## Crystals that contain fluorine, calculated band gaps

For 9 crystals that contain fluorine, VASP calculations at the r2SCAN level give the band gaps shown below. The geometries come from an earlier relaxation with PBEsol. The mean atomic mass is not a calculated result. It follows from the formula.

| crystal | band gap (eV) | mean atomic mass (u) |
|---|---|---|
| LiAsF6 (R-3) | 5.9 | 24.5 |
| K2NaRhF6 (Fm-3m) | 2.6 | 31.8 |
| K2NiF6 (Fm-3m) | 2.4 | 27.9 |
| InBSF4 (F-43m) | 0.0 | 33.4 |
| AgAsF4 (Pmn2_1) | 2.5 | 43.1 |
| In2AsF (P4/nmm) | 0.0 | 80.9 |
| KMgF3 (cubic perovskite) | 8.3 | 24.1 |
| Mg2Hg2OF6 (Pmmn) | 2.4 | 52.7 |
| YSc2F9 (Cmmm) | 7.1 | 29.2 |

By and large, the crystals with the higher mean atomic mass are those with the smaller band gap. Against this tendency, the mean atomic mass of K2NaRhF6 exceeds that of K2NiF6 (31.8 u against 27.9 u), while its band gap is larger: 2.6 eV against 2.4 eV.